Using PET-MAD-S 1.6 in UPET, the longitudinal speed of sound, bulk modulus and lattice parameter c were calculated for 10 crystals of space group Imma that contain sulfur, and these values make up the table below.

```
crystal    longitudinal speed of sound (km/s)  bulk modulus (GPa)   c (Å)
PtSnS4                                   3.98                47.2  10.176
HfSnTe2S2                                3.16                34.7  10.389
Pb2SeS                                   3.31                51.8   8.607
MoGeS4                                   4.93                53.5  10.211
CaMgS2                                   7.03                68.8   7.728
PtMoS4                                   3.92                56.2   9.979
PdMoS4                                   3.93                46.3   9.800
HfSnS4                                   4.02                44.4  10.430
TiSnS4                                   4.79                46.5  10.183
SnSeS                                    3.89                42.8  10.613
```

In most cases, the crystals with a larger lattice parameter c are the ones whose bulk modulus is lower, so the two properties tend to change in opposite directions. One exception can be seen when comparing MoGeS4 with PdMoS4. Although MoGeS4 has the larger lattice parameter c (10.211 Å against 9.800 Å), its bulk modulus of 53.5 GPa is higher than that of PdMoS4, which is 46.3 GPa.